# Crystals of space group R-3m: minimum direct gaps

For 9 crystals of space group R-3m, I give the minimum direct gaps below. These are calculated values, obtained with PW91 as implemented in Quantum ESPRESSO. The crystal structures were relaxed beforehand with PBEsol. The mean atomic mass needs no calculation. It is fixed by the formula.

| crystal | minimum direct gap (eV) | mean atomic mass (u) |
|---|---|---|
| LiAgH2 | 0.9 | 29.21 |
| LiAgF2 | 3.2 | 38.20 |
| K4ScTaCl12 | 1.6 | 44.87 |
| K4TaInCl12 | 1.7 | 48.75 |
| InTlS2 | 1.1 | 95.83 |
| LiSbTe2 | 0.8 | 95.97 |
| NaSbTe2 | 1.1 | 99.99 |
| TlBiS2 | 0.3 | 119.37 |
| Pb2SeS | 0.3 | 131.36 |

Mean minimum direct gap: 0.6 eV for the 3 crystals that contain sulfur, 1.6 eV for all others. The minimum direct gap and the mean atomic mass tend to move in opposite directions in this table. I note an exception in K4TaInCl12 and LiAgH2. The minimum direct gap is 1.7 eV for K4TaInCl12 and 0.9 eV for LiAgH2, and the mean atomic mass is 48.75 u and 29.21 u, so the mean atomic mass of K4TaInCl12 is higher.